This table gives calculated band gaps of 8 crystals of space group I4/mcm. The calculations were done with PBE in SIESTA 5.4.2. Structure relaxation had been done beforehand with r2SCAN. The mean atomic masses were not computed but derived from the formulas.

| crystal | mean atomic mass (u) | band gap (eV) |
|---|---|---|
| CdPbSe2 | 119.4 | 0.17 |
| KHF2 | 19.5 | 7.28 |
| CdPbTe2 | 143.7 | 0.24 |
| Hf2Ir | 183.1 | 0.00 |
| Zr2Ir | 124.9 | 0.00 |
| CdPbS2 | 95.9 | 0.16 |
| BaZrO3 | 55.3 | 3.10 |
| GaPt3 | 163.7 | 0.00 |

Going down the group in the series CdPbS2 0.16 eV, CdPbSe2 0.17 eV, CdPbTe2 0.24 eV, the band gap rises at each step. In general, the mean atomic mass decreases as the band gap increases, though not in every case. Compare CdPbTe2 and CdPbS2. With 0.24 eV, the band gap of CdPbTe2 is larger than the 0.16 eV of CdPbS2, yet its mean atomic mass, 143.7 u, is higher than 95.9 u.